## Change in volume per atom and distance to the site's neighbours for point defects in crystals that contain sulfur

This memo covers 7 point defects in crystals that contain sulfur. Their change in volume per atom and distance to the site's neighbours were calculated with SevenNet 0.13.0 using SevenNet-l3i5, and the results are tabulated below.

| crystal | crystal structure | defect | change in volume (%) | mean distance to neighbours (Å) |
|---|---|---|---|---|
| CuAsS | Pnma | Te-doped, cell of 24 atoms | 3.224 | 2.583 |
| CrS2 | Pa-3 | 12.5% Cl | 2.603 | 2.521 |
| ZnGeCS | I2_12_12_1 | Se-doped, cell of 32 atoms | 1.165 | 2.478 |
| Cr2CdS4 | spinel | 12.5% P | 0.263 | 2.400 |
| Mg3Pb4Se4S3 | R3m | As-doped, cell of 42 atoms | 0.070 | 2.887 |
| NaLiMn2S4 | Pmm2 | 6.25% As | 0.036 | 2.417 |
| Pb4SeS3 | Cmmm | 12.5% Al, +1.5% biaxial strain in the (001) plane | -0.118 | 2.794 |

No clear trend links change in volume per atom with distance to the site's neighbours across these crystals. The distance to the site's neighbours ranges from 2.400 Å for Cr2CdS4 with 12.5% P to 2.887 Å for As-doped Mg3Pb4Se4S3.